The formation energy and mean nearest-neighbour distance of crystals of space group P3m1

For 14 crystals of space group P3m1, the formation energy and mean nearest-neighbour distance were calculated with SevenNet-l3i5, using SevenNet 0.13.0. The results are collected in the table that follows.

```
crystal     formation energy (eV/atom)  mean nearest-neighbour distance (Å)
AlGa3Sb3N                       0.0836                               2.4131
Fe3Co10Ni                       0.0341                               2.4222
In2AgAu6Pd                     -0.0942                               2.7547
Al7Co4Ni3                      -0.1396                               2.4407
GaIn2As3                       -0.2532                               2.5878
TaMoCN                         -0.2707                               2.1930
EuSnN2                         -0.3178                               2.1520
HfCr2CN2                       -0.6290                               2.0954
Ta2NbCN2                       -0.7920                               2.2421
Ti2NbMo3N6                     -0.7941                               2.1227
HfTiCrN3                       -1.2651                               2.1282
HfTi2CN2                       -1.4953                               2.1711
Si3GeO8                        -2.4565                               1.6226
GdScO3                         -3.3980                               2.1824
```

As a rule, though not without exceptions, the formation energy rises with the mean nearest-neighbour distance. One departure from the rule concerns GdScO3 and HfCr2CN2. Although GdScO3 has the larger mean nearest-neighbour distance (2.1824 Å, compared with 2.0954 Å), its formation energy of -3.3980 eV/atom is lower than the -0.6290 eV/atom of HfCr2CN2.